Here we look at 7 crystals of space group P6_3/mmc that contain silicon. Their lattice parameter a and density of states near the Fermi level were calculated with LDA in GPAW and are given in the table. The mean atomic mass simply follows from each formula and does not come from the calculations.

```
crystal	a (Å)	DOS within 0.2 eV of the Fermi level (states/eV per atom)	mean atomic mass (u)
TaSi	4.3237	0.8	104.5
AgSiB	3.4069	0.1	48.9
TiBeSi	3.6310	0.3	28.3
AuSiB	3.4326	0.2	78.6
Ni2Si	3.8374	0.5	48.5
TaBeSi	3.6286	0.3	72.7
CuSiB	3.3746	0.2	34.1
```

The lattice parameter a spans from 3.3746 Å for CuSiB to 4.3237 Å for TaSi. Crystals with a higher density of states near the Fermi level mostly have a larger lattice parameter a as well.

The tendency does not hold everywhere. Compare CuSiB and AgSiB: the density of states near the Fermi level is 0.2 states/eV per atom for CuSiB and 0.1 states/eV per atom for AgSiB, while the lattice parameter a is 3.3746 Å for CuSiB and 3.4069 Å for AgSiB, so the lattice parameter a of CuSiB is smaller. The series CuSiB 3.3746 Å, AgSiB 3.4069 Å, AuSiB 3.4326 Å swaps one element for the next one down its group, and each step raises the lattice parameter a. Among the crystals that contain boron, 3 in all, the mean lattice parameter a is 3.4047 Å, while the remaining crystals average 3.8552 Å.